Each row is one of 6 crystals of three elements. The columns give the basal-plane lattice thermal conductivity at 300 K, linear thermal expansion coefficient at 300 K and volume per atom. These are calculated values (PBEsol, VASP 6.6.1).

```
crystal,basal-plane lattice thermal conductivity at 300 K (W/(m K)),linear thermal expansion at 300 K (×10⁻⁶/K),volume per atom (Å³)
K4ZnP2 (R-3m),1.4,25.93,33.30
NaTlO2 (R-3m),6.3,16.98,13.49
ZnGeN2 (R-3m),6.7,12.50,9.51
SrAs2O6 (P-31m),14.7,6.09,12.57
Ga3SbAs2 (I-4m2),21.9,6.42,24.59
NaNbO2 (P6_3/mmc),42.5,9.38,10.82
```

Crystals with a higher basal-plane lattice thermal conductivity at 300 K tend to have a smaller linear thermal expansion coefficient at 300 K. Compare NaNbO2 (basal-plane lattice thermal conductivity at 300 K 42.5 W/(m K), linear thermal expansion coefficient at 300 K 9.38 ×10⁻⁶/K) with SrAs2O6 (basal-plane lattice thermal conductivity at 300 K 14.7 W/(m K), linear thermal expansion coefficient at 300 K 6.09 ×10⁻⁶/K). NaNbO2 has the higher basal-plane lattice thermal conductivity at 300 K, yet the larger linear thermal expansion coefficient at 300 K. SrAs2O6 has the smallest linear thermal expansion coefficient at 300 K of all entries. K4ZnP2 has the largest linear thermal expansion coefficient at 300 K.